Crystals of space group P3m1: density, Drude plasma energy, basal-plane product of resistivity and mean free path and mean nearest-neighbour distance

For 13 crystals of space group P3m1, the table gives the density, Drude plasma energy, basal-plane product of resistivity and mean free path and mean nearest-neighbour distance as calculated with PBE+D3(BJ) using VASP 6.6.1.

| crystal | density (g/cm³) | Drude plasma energy (eV) | basal-plane product of resistivity and mean free path (×10⁻¹⁶ Ω m²) | mean nearest-neighbour distance (Å) |
|---|---|---|---|---|
| NbMoTe2Se2 | 7.4 | 1.583 | 24.252 | 2.6271 |
| VWSeS3 | 6.5 | 1.649 | 34.687 | 2.3972 |
| Hf2TeSe3 | 7.9 | 1.891 | 46.076 | 2.6984 |
| TaMoSe3S | 7.6 | 1.955 | 21.816 | 2.5211 |
| NbMoSe3S | 6.4 | 2.011 | 21.678 | 2.5168 |
| ReMoTe2S2 | 8.3 | 2.071 | 20.984 | 2.5056 |
| Zr2Te2SeS | 5.9 | 2.119 | 35.362 | 2.7261 |
| Hf2TeSeS2 | 7.3 | 2.260 | 30.740 | 2.6126 |
| TaWSeS3 | 8.0 | 2.311 | 20.573 | 2.4578 |
| NbWSeS3 | 6.7 | 2.319 | 19.766 | 2.4567 |
| HfMoTeS3 | 6.8 | 2.566 | 17.967 | 2.5314 |
| Pd2Te2SeS | 7.8 | 4.999 | 12.249 | 2.5779 |
| PdTeSe | 8.1 | 5.436 | 11.849 | 2.6123 |

Of the crystals listed, PdTeSe has the highest Drude plasma energy, at 5.436 eV, and NbMoTe2Se2 the lowest, at 1.583 eV. Where the Drude plasma energy is higher, the basal-plane product of resistivity and mean free path is usually smaller.

Zr2Te2SeS runs against this: its Drude plasma energy is higher than that of NbMoTe2Se2 (2.119 eV against 1.583 eV), yet its basal-plane product of resistivity and mean free path is larger (35.362 ×10⁻¹⁶ Ω m² against 24.252 ×10⁻¹⁶ Ω m²). Going down the group in VWSeS3 1.649 eV, NbWSeS3 2.319 eV, TaWSeS3 2.311 eV, the Drude plasma energy does not change in one direction.